**Calculated defect formation energy and outward shift of the neighbours of point defects in crystals that contain nickel**

The defect formation energy and outward shift of the neighbours in this table rest on calculations with PET-OMat-S in UPET and cover 6 point defects in crystals that contain nickel.

\begin{tabular}{lrrrr}
\hline
crystal & crystal structure & defect & defect formation energy (eV) & mean outward shift of neighbours (Å) \\
\hline
CoNi2Si6 & P-3m1 & Co-on-Si antisite (next to 3 Co, 1 Ni and 6 Si), cell of 36 atoms & 0.82 & -0.014 \\
Al3Ni2Cu & Cmmm & Cu-on-Ni antisite, cell of 24 atoms & 0.91 & 0.037 \\
Ni2SiGe & P2\_1/m & Ni-on-Ge antisite, cell of 32 atoms & 0.99 & -0.002 \\
Ni2Pt & Immm & Ni vacancy, cell of 26 atoms & 1.23 & -0.020 \\
AlNi7 & Fm-3m & Ni vacancy (next to 12 Ni), cell of 31 atoms & 1.64 & -0.022 \\
HfNiGe & half-Heusler & Ni vacancy, cell of 23 atoms & 1.69 & -0.069 \\
\hline
\end{tabular}

The table shows a tendency for the defect formation energy to be lower when the outward shift of the neighbours is larger. One exception involves the Cu-on-Ni antisite in Al3Ni2Cu and the Co-on-Si antisite in CoNi2Si6. The outward shift of the neighbours of the Cu-on-Ni antisite in Al3Ni2Cu (0.037 Å) exceeds that of the Co-on-Si antisite in CoNi2Si6 (-0.014 Å), while its defect formation energy (0.91 eV) is higher than that of the Co-on-Si antisite in CoNi2Si6 (0.82 eV). No crystal here exceeds the Cu-on-Ni antisite in Al3Ni2Cu in outward shift of the neighbours (0.037 Å), and none falls below the Ni vacancy in HfNiGe (-0.069 Å).